The table below lists the formation energy and mean nearest-neighbour distance of 9 crystals of space group Pm, calculated with PBE in VASP.

| crystal | formation energy (eV/atom) | mean nearest-neighbour distance (Å) |
|---|---|---|
| PdPtRu2Si4 | -0.648 | 2.429 |
| TiSi2SnO8 | -2.376 | 1.859 |
| Hf2Ti3Mo3N8 | -1.163 | 2.113 |
| Co2Pt2Si3Ge | -0.562 | 2.319 |
| BaTiTe3 | -0.963 | 2.855 |
| In3CoAg2Sn2 | 0.091 | 2.734 |
| Co3PdGe4 | -0.260 | 2.377 |
| Sn2CN4 | 0.746 | 1.778 |
| Al3B5As8 | 0.119 | 2.084 |

Sorting by mean nearest-neighbour distance does not bring the formation energies into any recognisable pattern. The 3 crystals that contain titanium have a mean formation energy of -1.501 eV/atom. The others average -0.086 eV/atom.